The elastic constant C13 and Debye temperature shown below were not measured but calculated, with HSE06 in VASP, for 14 crystals that contain aluminium. One column needs no calculation at all: the mean atomic mass comes straight from the formula of each crystal.

```
crystal      structure  C13 (GPa)  mean atomic mass (u)  elastic Debye temperature (K)
AlAgHg2Te4       I-42m      36.09                130.80                            166
AlCdPS             R3m      45.48                 50.61                            354
Mg2AlAgSe4       I-42m      45.59                 62.42                            241
AlCd2AgSe4       I-42m      46.21                 84.44                            206
AlAgS2            P3m1      46.82                 49.74                            350
Al4GaSb2As3      I-4m2      47.66                 64.59                            344
AlCd2AgS4        I-42m      54.41                 60.99                            253
Al4GaAs3P2       I-4m2      57.75                 46.44                            437
AlCuSe2          I-42d      58.32                 62.12                            301
Al4GaAs3N2       I-4m2      79.74                 43.04                            481
LaAlO3            R-3c      93.57                 42.78                            590
Al4SeCN2         I-42m     115.04                 28.37                            716
Al4CSN2          I-42m     122.92                 22.50                            817
Al4CN2O          I-42m     144.17                 20.49                            881
```

In most cases, the crystal with the higher mean atomic mass of a pair is also the one whose elastic constant C13 is lower, so one property tends to fall as the other rises. An exception can be found in Al4GaSb2As3 and AlCdPS. With 64.59 u, Al4GaSb2As3 has a higher mean atomic mass than AlCdPS with 50.61 u, yet its elastic constant C13 (47.66 GPa) is higher than the elastic constant C13 of AlCdPS (45.48 GPa). Of all the crystals listed, Al4CN2O has the highest elastic constant C13 (144.17 GPa) and AlAgHg2Te4 the lowest (36.09 GPa).